Table of calculated elastic constant C11 and c-axis thermal expansion coefficient at 300 K for crystals of space group P4/nmm

The following table summarizes the elastic constant C11 and c-axis thermal expansion coefficient at 300 K calculated for 15 crystals of space group P4/nmm, where every calculation used PBEsol in VASP 6.6.1.

| crystal | C11 (GPa) | c-axis thermal expansion coefficient at 300 K (×10⁻⁶/K) |
|---|---|---|
| HfSiO | 330.9 | 6.5 |
| LiBeP | 180.3 | 19.1 |
| HfGeS | 245.5 | 7.2 |
| TiSiSe | 250.4 | 15.7 |
| KLiTe | 42.5 | 27.3 |
| KZnSb | 51.1 | 30.3 |
| KLiSe | 53.0 | 25.5 |
| NaLiS | 79.4 | 17.4 |
| BaICl | 43.8 | 13.0 |
| RbLiS | 54.3 | 25.3 |
| NaZnP | 116.3 | 21.8 |
| NaAlSi | 72.1 | 24.2 |
| KCdBi | 44.4 | 30.8 |
| HfSiS | 278.0 | 8.3 |
| TaSiAs | 296.7 | 6.7 |

The c-axis thermal expansion coefficient at 300 K tends to decrease as the elastic constant C11 increases, so that crystals whose elastic constant C11 is higher mostly show a smaller c-axis thermal expansion coefficient at 300 K. This trend does not hold for every pair, however. Of NaAlSi and BaICl, NaAlSi has the higher elastic constant C11 (72.1 GPa against 43.8 GPa), yet its c-axis thermal expansion coefficient at 300 K (24.2 ×10⁻⁶/K) is larger than that of BaICl (13.0 ×10⁻⁶/K). A mean elastic constant C11 of 284.8 GPa is found for the 3 crystals that contain hafnium, against 107.0 GPa for the remaining crystals.